The table below lists the net spin moments per atom of 6 crystals of space group R-3m, as calculated with BEEF-vdW in VASP. The crystal structures had been relaxed beforehand with another method, PBEsol. The mean atomic mass is not a result of the calculations. It follows directly from the chemical formula.

| crystal | mean atomic mass (u) | net moment per atom (μB) |
|---|---|---|
| Fe6SiPb | 71.29 | 1.445 |
| InFe6Si | 59.75 | 1.441 |
| Fe6SiSn | 60.23 | 1.357 |
| Co5Cu3 | 60.66 | 1.018 |
| Ni | 58.69 | 0.628 |
| CoCu3Pd4O8 | 50.20 | 0.117 |

The largest net spin moment per atom in the table belongs to Fe6SiPb, at 1.445 μB, and the smallest to CoCu3Pd4O8, at 0.117 μB. As a rule, though not always, the crystals whose net spin moment per atom is larger are also those whose mean atomic mass is higher. Not every pair fits, however. For InFe6Si and Co5Cu3 the net spin moment per atom is 1.441 μB and 1.018 μB, and the mean atomic mass is 59.75 u and 60.66 u, so the larger net spin moment per atom here goes with the lower mean atomic mass.